**Computed volume per atom and density of crystals of space group P-3m1**

We run SevenNet 0.13.0 with SevenNet-l3i5 on 14 crystals of space group P-3m1 and report their calculated volume per atom and density in the table.

```
crystal	volume per atom (Å³)	density (g/cm³)
FeNi5	10.950	8.8
ScAl2N3	11.208	3.5
Na3TaNb2O9	12.804	5.0
Cu2Pt	13.425	13.3
LaYCo2O6	13.553	5.4
SiCO4	14.099	2.0
TiFeS2	14.248	4.9
Hf2SN2	14.369	9.6
MgZn2Au3	16.859	12.2
Zr4Al2CN	17.110	5.4
CoCu2Pd3Sn6	19.536	8.6
Ba2SO	26.713	5.0
SrHg2As2	27.077	7.8
Ge2Sn	27.368	5.3
```

Of all entries, Ge2Sn has the largest volume per atom, at 27.368 Å³, and FeNi5 has the smallest, at 10.950 Å³. In this table, the density and the volume per atom show no clear relation. The density in g/cm³ is 1.6605 times the mean atomic mass in u divided by the volume per atom in Å³. Despite a similar density, 5.4 g/cm³ for LaYCo2O6 and 5.3 g/cm³ for Ge2Sn, the two differ clearly in the volume per atom: 13.553 Å³ against 27.368 Å³.